The table below lists the formation energy, maximum zone-centre phonon frequency without LO shift, minimum optical phonon frequency and volume per atom of 14 crystals of four elements, all calculated with SevenNet-l3i5 in SevenNet.

```
crystal	formation energy (eV/atom)	max. phonon at Γ, no LO shift (cm⁻¹)	min. optical phonon at Γ (cm⁻¹)	volume per atom (Å³)
Ga2InSbN4 (P-42m)	0.0067	586	110.53	14.2
Ti4Cr2AlSn (R-3m)	-0.2135	350	67.41	15.8
AlGa3In2N6 (Cm)	-0.4212	686	91.61	12.9
Ga2NiSe2S2 (C2)	-0.4945	318	65.81	22.3
Bi4AsBrO4 (C2/m)	-0.9020	434	17.10	20.3
Hf4Al2CN (P-3m1)	-0.9242	531	44.07	16.5
ZnCdSnO4 (Pmma)	-1.4150	634	47.74	13.4
Ba2ZrTiS6 (Pmm2)	-1.7050	397	-86.49	24.5
Ba3Ru2SnO9 (Cmmm)	-1.8478	637	81.28	13.9
Mg3Zn2CdO6 (P3m1)	-1.9422	587	45.72	13.0
Al4CdCuO8 (F-43m)	-2.3363	784	136.52	10.3
Sc2SiGeO7 (Cm)	-2.8456	1038	89.42	12.3
Ca2ZrTiO6 (Pmm2)	-3.1106	736	73.62	14.0
La2LuYO6 (Pm)	-3.4705	539	71.84	14.9
```

The volume per atom is largest for Ba2ZrTiS6 (24.5 Å³) and smallest for Al4CdCuO8 (10.3 Å³). As a rough guide, the crystals whose maximum zone-centre phonon frequency without LO shift is higher are mostly the ones whose volume per atom is smaller. An example that does not fit is Ca2ZrTiO6, whose maximum zone-centre phonon frequency without LO shift of 736 cm⁻¹ is higher than the 587 cm⁻¹ of Mg3Zn2CdO6, while its volume per atom, at 14.0 Å³, is larger than the 13.0 Å³ of Mg3Zn2CdO6. Among the 3 crystals that contain cadmium, the volume per atom averages 12.2 Å³, while the other crystals average 16.5 Å³.

One point about the table: the negative entries are imaginary frequencies, written with a minus sign. If any are present, the structure is not stable in its current form.